I've put the minimum direct gap and effective electron mass of 8 crystals that contain yttrium into the table below. The figures come from PBEsol calculations run in GPAW. Bear in mind that the structures were relaxed with a different method, PBE, before these runs.

\begin{tabular}{lrrr}
\hline
crystal & structure & minimum direct gap (eV) & electron mass (mₑ) \\
\hline
Y2O3 & R-3c & 4.5 & 0.477 \\
Y2InN3 & Immm & 1.5 & 0.374 \\
YAlGaN3 & Cm & 2.5 & 0.670 \\
Y3Al3In2N8 & Cm & 1.4 & 0.243 \\
YInN2 & P4/nmm & 0.7 & 0.274 \\
Cs2YAgCl6 & Fm-3m & 4.0 & 0.391 \\
Y2SiGeO7 & Cm & 4.3 & 0.473 \\
BaCaYPO6 & F-43m & 4.3 & 0.914 \\
\hline
\end{tabular}

The minimum direct gap is largest for Y2O3, at 4.5 eV, and smallest for YInN2, at 0.7 eV. The table suggests that the effective electron mass tends to be larger in crystals whose minimum direct gap is larger, at least as a rule. The trend breaks down for Y2SiGeO7 and YAlGaN3. Although Y2SiGeO7 has the larger minimum direct gap of the two (4.3 eV and 2.5 eV), its effective electron mass is smaller than that of YAlGaN3 (0.473 mₑ and 0.670 mₑ). The mean minimum direct gap is 1.5 eV for the 4 crystals that contain nitrogen and 4.3 eV for all the others.